The table lists the ionisation energy and electron affinity of 7 films with (111) faces. I calculated all values with BLYP in SIESTA. For the structures, I used the result of a relaxation with PBEsol done before these runs.

| crystal | crystal structure | film | ionisation energy (eV) | electron affinity (eV) |
|---|---|---|---|---|
| Na2S(111) | – | 11 Å, Na at the surface | 3.5 | 0.83 |
| Na4Li2S3(111) | – | 11 Å, Li at the surface | 4.7 | 1.77 |
| Ge4H(111) | – | 13 Å, H-capped, H at the surface | 4.2 | 3.73 |
| Na4Ag2S3(111) | – | 11 Å, Ag at the surface | 5.0 | 4.11 |
| Ag2O(111) | Pn-3m | 10.9 Å | 4.8 | 4.31 |
| Ge4Cl(111) | – | 13 Å, H-capped, Cl at the surface | 5.5 | 5.41 |
| Ge4F(111) | – | 13 Å, H-capped, F at the surface | 6.8 | 6.67 |

At the top of the ionisation energy range is Ge4F(111) with 6.8 eV, and at the bottom is Na2S(111) with 3.5 eV. Crystals with a larger electron affinity mostly have a higher ionisation energy as well. An exception to this is Ge4H(111). Its electron affinity (3.73 eV) is larger than that of Na4Li2S3(111) (1.77 eV), yet its ionisation energy (4.2 eV) is lower than the 4.7 eV of Na4Li2S3(111). Averaged over the 3 crystals that contain germanium, the ionisation energy is 5.5 eV. For the rest it is 4.5 eV.